# Ionisation energy, band gap and electron affinity for a set of sheets that contain lead

For 8 sheets that contain lead, the ionisation energy, band gap and electron affinity were calculated with r2SCAN using VASP, and the results are collected in the following table. All calculations start from structures relaxed earlier with rev-vdW-DF2.

| crystal | form | ionisation energy (eV) | band gap (eV) | electron affinity (eV) |
|---|---|---|---|---|
| PbO | 4 layers | 4.3 | 1.86 | 2.423 |
| PbSe | 3 layers | 4.6 | 1.33 | 3.263 |
| SnPbO2 | single layer | 4.9 | 2.97 | 1.935 |
| PbSb2Te4 | single layer | 5.2 | 1.03 | 4.213 |
| PbSeO3 | 2 layers | 6.1 | 3.67 | 2.432 |
| Pb3SO6 | 2 layers | 6.7 | 3.22 | 3.522 |
| PbBr2 | 2 layers | 7.2 | 3.10 | 4.124 |
| PbCl2 | parallel, Cl over Pb | 7.6 | 3.48 | 4.130 |

Among these crystals, the highest ionisation energy belongs to PbCl2 (7.6 eV) and the lowest ionisation energy to PbO (4.3 eV). On the whole, a higher ionisation energy goes with a larger band gap in this table. PbSb2Te4 and PbO run against this tendency: the ionisation energy of PbSb2Te4 is higher (5.2 eV against 4.3 eV), yet its band gap is smaller (1.03 eV against 1.86 eV).